This file covers 6 crystals of space group Cmmm. Their mean nearest-neighbour distance, electronic permittivity, bulk modulus and shear modulus are results of calculations with PBE in VASP 6.6.1, not measured values.

| crystal | mean nearest-neighbour distance (Å) | electronic relative permittivity | bulk modulus (GPa) | shear modulus (GPa) |
|---|---|---|---|---|
| NbGaO4 | 1.99 | 5.6 | 178 | 92 |
| KLiTa2O6 | 2.14 | 5.4 | 144 | 105 |
| HfGeO4 | 1.96 | 4.7 | 208 | 110 |
| Mg3GeO4 | 2.16 | 4.7 | 139 | 78 |
| ZrSiO4 | 1.87 | 4.6 | 231 | 121 |
| BaSrHf2O6 | 2.24 | 4.5 | 154 | 97 |

Crystals with a larger mean nearest-neighbour distance tend to have a lower bulk modulus, although the relation is not strict. The tendency does not hold for BaSrHf2O6 and KLiTa2O6. Although the mean nearest-neighbour distance of BaSrHf2O6 is larger (2.24 Å compared with 2.14 Å), its bulk modulus, 154 GPa, is higher than that of KLiTa2O6, 144 GPa. Of the crystals listed, BaSrHf2O6 has the largest mean nearest-neighbour distance (2.24 Å) and ZrSiO4 the smallest (1.87 Å).